The table lists effective electron mass, electronic permittivity and volume per atom for 11 crystals of space group Cm, calculated with r2SCAN in the unnamed plane-wave code. The mean atomic mass is derived from the formula rather than computed.

\begin{tabular}{lrrrr}
\hline
crystal & electron mass (mₑ) & mean atomic mass (u) & electronic relative permittivity & volume per atom (Å³) \\
\hline
Ba2CuAgO3 & 0.836 & 70.58 & 4.24 & 21.9 \\
NbAl2SbO8 & 0.635 & 33.05 & 3.66 & 11.7 \\
Sc2SiSnO7 & 0.630 & 31.70 & 3.48 & 12.9 \\
CuAg2C3S3N3 & 0.586 & 37.79 & 3.74 & 20.5 \\
NbGa2SbO8 & 0.447 & 40.18 & 3.99 & 12.4 \\
BeCu2SiSeS3 & 0.420 & 42.42 & 6.88 & 17.3 \\
NbIn2SbO8 & 0.382 & 47.69 & 3.99 & 14.2 \\
Ca5MgSe6 & 0.313 & 58.21 & 3.75 & 33.6 \\
Mg2ZnHgTeS3 & 0.196 & 67.30 & 5.70 & 24.9 \\
Zn2AlAgSe3S & 0.161 & 66.82 & 6.10 & 22.8 \\
Mg2ZnHgTe3S & 0.155 & 91.18 & 6.74 & 29.9 \\
\hline
\end{tabular}

Crystals with a higher electronic permittivity mostly have a higher mean atomic mass. An exception: the electronic permittivity of BeCu2SiSeS3 is higher than that of Ba2CuAgO3 (6.88 against 4.24), whereas its mean atomic mass is lower (42.42 u against 70.58 u).